Surface energy and mean nearest-neighbour distance of films that contain molybdenum

Here we look at 19 films that contain molybdenum. Their surface energy and mean nearest-neighbour distance were calculated in MACE 0.3.16 with MACE-MPA-0, and the table below shows the results.

```json
[
  {"crystal": "Mo2Si3Ge(010)", "crystal structure": "Amm2", "film": "6.8 Å", "surface energy (J/m²)": 1.87, "mean nearest-neighbour distance (Å)": 2.572},
  {"crystal": "Cr2MoGe6(001)", "crystal structure": "C222", "film": "6.7 Å", "surface energy (J/m²)": 0.84, "mean nearest-neighbour distance (Å)": 2.657},
  {"crystal": "MoSi3C4(11-20)", "crystal structure": "P3m1", "film": "4.7 Å", "surface energy (J/m²)": 2.35, "mean nearest-neighbour distance (Å)": 1.847},
  {"crystal": "WMoSi2Ge2(010)", "crystal structure": "Amm2", "film": "7.0 Å", "surface energy (J/m²)": 1.63, "mean nearest-neighbour distance (Å)": 2.597},
  {"crystal": "Ni6MoSi6(10-11)", "crystal structure": "P6/mmm", "film": "7.4 Å", "surface energy (J/m²)": 1.81, "mean nearest-neighbour distance (Å)": 2.332},
  {"crystal": "TiCu2Mo(100)", "crystal structure": "Pmn2_1", "film": "6.6 Å", "surface energy (J/m²)": 1.73, "mean nearest-neighbour distance (Å)": 2.561},
  {"crystal": "Nb2MoCN2(11-20)", "crystal structure": "P-6m2", "film": "4.4 Å", "surface energy (J/m²)": 2.23, "mean nearest-neighbour distance (Å)": 2.068},
  {"crystal": "MoN(10-10)", "crystal structure": "NiAs type", "film": "7.5 Å", "surface energy (J/m²)": 0.89, "mean nearest-neighbour distance (Å)": 2.113},
  {"crystal": "NbWMo(100)", "crystal structure": "Fmm2", "film": "7.9 Å", "surface energy (J/m²)": 3.18, "mean nearest-neighbour distance (Å)": 2.650},
  {"crystal": "WMo4(010)", "crystal structure": "Fmmm", "film": "6.7 Å", "surface energy (J/m²)": 2.91, "mean nearest-neighbour distance (Å)": 2.705},
  {"crystal": "MoC(11-20)", "crystal structure": "WC type", "film": "7.3 Å", "surface energy (J/m²)": 3.20, "mean nearest-neighbour distance (Å)": 2.126},
  {"crystal": "CrMoCN(11-20)", "crystal structure": "P3m1", "film": "5.6 Å", "surface energy (J/m²)": 2.02, "mean nearest-neighbour distance (Å)": 1.956},
  {"crystal": "TaMo2(110)", "crystal structure": "Fmmm", "film": "3.9 Å", "surface energy (J/m²)": 2.86, "mean nearest-neighbour distance (Å)": 2.487},
  {"crystal": "MoSiC2(11-20)", "crystal structure": "P6_3mc", "film": "7.7 Å", "surface energy (J/m²)": 2.13, "mean nearest-neighbour distance (Å)": 1.891},
  {"crystal": "TaWMo(100)", "crystal structure": "Fmm2", "film": "6.4 Å", "surface energy (J/m²)": 3.52, "mean nearest-neighbour distance (Å)": 2.634},
  {"crystal": "TiMoSi4(110)", "crystal structure": "F222", "film": "6.0 Å", "surface energy (J/m²)": 2.35, "mean nearest-neighbour distance (Å)": 2.482},
  {"crystal": "TaMoC2(11-20)", "crystal structure": "P-6m2", "film": "4.4 Å", "surface energy (J/m²)": 2.92, "mean nearest-neighbour distance (Å)": 2.090},
  {"crystal": "Al3Ru4Mo(100)", "crystal structure": "I4/mmm", "film": "4.2 Å", "surface energy (J/m²)": 2.32, "mean nearest-neighbour distance (Å)": 2.578},
  {"crystal": "WMo3N4(11-20)", "crystal structure": "P-6m2", "film": "5.7 Å", "surface energy (J/m²)": 1.93, "mean nearest-neighbour distance (Å)": 2.034}
]
```

Knowing the surface energy of a crystal here tells you little about its mean nearest-neighbour distance, since the two show no clear connection.